The table below lists the maximum atomic spin moment, density of states near the Fermi level and outward shift of the neighbours of 7 point defects in crystals that contain manganese, calculated with PBEsol in the unnamed plane-wave code.

| crystal | crystal structure | defect | max. spin moment of an atom (μB) | DOS within 0.4 eV of the Fermi level (states/eV per atom) | mean outward shift of neighbours (Å) |
|---|---|---|---|---|---|
| MnCdSeS | R3m | Cd-on-Mn antisite, cell of 32 atoms | 4.124 | 0.171 | 0.09 |
| MnInCu4 | P6_3mc | In-on-Cu antisite (site 2 of 2), cell of 36 atoms | 3.938 | 0.419 | 0.09 |
| MnPt5P | P4/mmm | Mn vacancy, cell of 27 atoms | 3.868 | 0.591 | -0.01 |
| MnCo4Ni3 | P-4m2 | Ni-on-Mn antisite, cell of 32 atoms | 2.701 | 1.242 | -0.02 |
| Mn3Ni2PtSb3 | P3m1 | Sb vacancy (next to 6 Mn, 1 Ni and 3 Pt), cell of 35 atoms | 3.831 | 0.370 | -0.03 |
| LiMnPd2 | Heusler | Pd vacancy, cell of 31 atoms | 3.868 | 0.345 | -0.08 |
| TiMnRh2 | Heusler | Rh vacancy, cell of 31 atoms | 3.650 | 0.523 | -0.09 |

In most cases, a crystal with a larger outward shift of the neighbours also has a larger maximum atomic spin moment, though this should be read as a tendency rather than a strict rule. Looking closely, the Ni-on-Mn antisite in MnCo4Ni3 and the Pd vacancy in LiMnPd2 do not fit the pattern. The outward shift of the neighbours is -0.02 Å for the Ni-on-Mn antisite in MnCo4Ni3 and -0.08 Å for the Pd vacancy in LiMnPd2, while the maximum atomic spin moment is 2.701 μB for the Ni-on-Mn antisite in MnCo4Ni3 and 3.868 μB for the Pd vacancy in LiMnPd2, so the maximum atomic spin moment of the Ni-on-Mn antisite in MnCo4Ni3 is smaller.